This table holds calculated lattice parameter b, formation energy and lattice parameter a for 6 crystals of space group Immm that contain fluorine. The method is PET-MAD-S 1.6, and the program is UPET.

| crystal | b (Å) | formation energy (eV/atom) | a (Å) |
|---|---|---|---|
| Li3Ag2F5 | 4.41 | −2.343 | 2.887 |
| ZnCd2F6 | 5.28 | −2.486 | 3.753 |
| Ca2ZnF6 | 5.30 | −3.646 | 3.785 |
| Cd2HgF6 | 5.45 | −2.221 | 3.837 |
| ZnSn2F6 | 5.25 | −2.376 | 4.049 |
| BaCa2F6 | 5.77 | −4.198 | 4.052 |

By and large, the crystals with the larger lattice parameter a are also those with the larger lattice parameter b. ZnSn2F6 and Ca2ZnF6 break the pattern. The lattice parameter a of ZnSn2F6 is larger (4.049 Å against 3.785 Å), but its lattice parameter b is smaller (5.25 Å against 5.30 Å). The largest lattice parameter a belongs to BaCa2F6 (4.052 Å), the smallest to Li3Ag2F5 (2.887 Å).